For 10 crystals of the WC type, the lattice parameter a and density of states near the Fermi level were computed at the SCAN level in VASP and are listed here.

\begin{tabular}{lrr}
\hline
crystal & a (Å) & DOS within 0.2 eV of the Fermi level (states/eV per atom) \\
\hline
TaN & 2.9268 & 0.030 \\
NbN & 2.9474 & 0.087 \\
HfTe & 3.7110 & 0.113 \\
WC & 2.8966 & 0.137 \\
TaAs & 3.3786 & 0.139 \\
TaP & 3.2994 & 0.148 \\
TiC & 3.0404 & 0.181 \\
GaN & 2.9371 & 0.188 \\
TaCu & 2.7402 & 0.594 \\
YSc & 3.5118 & 1.921 \\
\hline
\end{tabular}

The lattice parameter a was largest for HfTe (3.7110 Å) and smallest for TaCu (2.7402 Å). The lattice parameter a did not follow the density of states near the Fermi level in any clear way here.

Replacing one element by heavier members of its group gave the series TaN 2.9268 Å, TaP 3.2994 Å, TaAs 3.3786 Å. The lattice parameter a increased at each step. The mean lattice parameter a was 2.9371 Å among the 3 crystals that contain nitrogen and 3.2254 Å among the rest.